The values in the table were obtained from r2SCAN+D3(BJ) calculations in VASP and cover the ionisation energy, minimum direct gap and electron affinity of 10 sheets that contain selenium. The crystal structures had been relaxed beforehand with PBE+D3(BJ).

| crystal | form | ionisation energy (eV) | minimum direct gap (eV) | electron affinity (eV) |
|---|---|---|---|---|
| InBiSe3 | 2 layers | 5.9 | 0.738 | 5.2 |
| GaSe | turned 180°, Se over a hollow | 5.7 | 1.931 | 3.8 |
| Bi4Se3S3 | 2 layers | 6.0 | 0.842 | 5.1 |
| Sb4Se3S3 | 2 layers | 5.3 | 1.273 | 4.2 |
| P2Se3 | single layer | 5.7 | 2.275 | 3.6 |
| Bi2Sb4Te3Se6 | single layer | 5.7 | 1.312 | 4.6 |
| Sb2Se3 | 3 layers | 5.1 | 1.076 | 4.2 |
| Bi2TeSe2 | 3 layers | 5.6 | 0.913 | 4.7 |
| As2Se3 | 2 layers | 5.3 | 0.965 | 4.4 |
| Al2SeS | single layer | 6.3 | 3.073 | 3.9 |

Al2SeS gave the largest minimum direct gap of all the crystals listed (3.073 eV), and InBiSe3 gave the smallest minimum direct gap (0.738 eV). The minimum direct gap and the electron affinity mostly ran in opposite directions: crystals with a larger minimum direct gap generally showed a smaller electron affinity. Against this tendency, Bi2Sb4Te3Se6 had a larger minimum direct gap than Sb2Se3 (1.312 eV against 1.076 eV) but an electron affinity that was larger (4.6 eV against 4.2 eV). Among the crystals in the table, 4 contain bismuth. Their mean minimum direct gap came to 0.951 eV, while the remaining crystals averaged 1.766 eV.